**Crystals that contain tungsten: calculated formation energy and volume per atom**

The table below collects the calculated formation energy and volume per atom of 9 crystals that contain tungsten, obtained with MS2 in VASP. The mean atomic mass in the table is not a result of the calculations but follows from the formula.

\begin{tabular}{lrrr}
\hline
crystal & formation energy (eV/atom) & mean atomic mass (u) & volume per atom (Å³) \\
\hline
WMo (P4/nmm) & 0.00 & 140 & 15.508 \\
WMo2 (P4/mmm) & -0.01 & 125 & 15.618 \\
Ta2W2Si3Ge (Pmm2) & -0.03 & 111 & 15.186 \\
WSi (CsCl type) & 0.25 & 106 & 13.845 \\
TaW2MoP4 (Amm2) & -0.54 & 96 & 14.601 \\
TaW2MoN4 (Amm2) & -0.45 & 88 & 10.224 \\
BaWO3 (cubic perovskite) & -2.49 & 74 & 13.128 \\
TiWO4 (I-4m2) & -2.47 & 49 & 10.918 \\
Al3WN4 (P-6m2) & -0.80 & 40 & 8.878 \\
\hline
\end{tabular}

Where the formation energy is higher, the mean atomic mass is usually higher too. One exception is WSi: its formation energy is higher than that of WMo2 (0.25 eV/atom against -0.01 eV/atom), yet its mean atomic mass, 106 u, is lower than that of WMo2, 125 u. Another counterexample involves Al3WN4 and BaWO3. The formation energy of Al3WN4 is higher, at -0.80 eV/atom against -2.49 eV/atom for BaWO3, whereas its mean atomic mass, 40 u, is lower than that of BaWO3, 74 u. The formation energy ranges from -2.49 eV/atom for BaWO3 to 0.25 eV/atom for WSi.